### A table of point defects in crystals that contain sulfur with their maximum gap near the Fermi level and change in volume per atom

For 14 point defects in crystals that contain sulfur, the maximum gap near the Fermi level and change in volume per atom given below were calculated with PBEsol using VASP 6.6.1.

| crystal | crystal structure | defect | max. gap near the Fermi level (eV) | change in volume (%) |
|---|---|---|---|---|
| Al2PbS4 | Cccm | Zn-doped, cell of 28 atoms | 2.51 | -1.4 |
| BaNa2S2 | P-3m1 | As-doped, cell of 30 atoms | 2.13 | 1.5 |
| ZnS | zinc blende | 25% P | 1.88 | 0.5 |
| AlGaAg2S4 | I-4 | Cd-doped, cell of 40 atoms | 1.37 | 1.1 |
| CdZnS2 | Cmc2_1 | 12.5% Sb, −2% biaxial strain in the (10-10) plane | 1.27 | -0.3 |
| CdS | wurtzite | 12.5% Sb | 1.10 | 0.5 |
| BaAg2S2 | P-3m1 | 16.7% K | 0.85 | -0.6 |
| Mg4TeSeS2 | Imma | Br-doped, cell of 32 atoms | 0.76 | 2.3 |
| MgHgS2 | R3m | 7.14% N, +1.5% biaxial strain in the (0001) plane | 0.68 | -1.8 |
| Zn2SeS | P3m1 | 25% P | 0.54 | 0.1 |
| ZrSn3S8 | R-3m | 16.7% Ga | 0.53 | -2.4 |
| Zn3CdSe2S2 | P3m1 | 8.33% In | 0.51 | 2.9 |
| ZnHgS2 | R3m | Cu-doped, cell of 28 atoms | 0.33 | -1.2 |
| ZnCd4Se2S3 | R3m | Cl-doped, cell of 30 atoms | 0.28 | 2.1 |

The largest change in volume per atom belongs to Zn3CdSe2S2 with 8.33% In, at 2.9 %. The smallest belongs to ZrSn3S8 with 16.7% Ga, at -2.4 %. No clear link between maximum gap near the Fermi level and change in volume per atom can be seen in these values. The maximum gap near the Fermi level hardly separates Zn2SeS with 25% P from ZrSn3S8 with 16.7% Ga (0.54 eV and 0.53 eV), while the change in volume per atom does: 0.1 % for Zn2SeS with 25% P, -2.4 % for ZrSn3S8 with 16.7% Ga.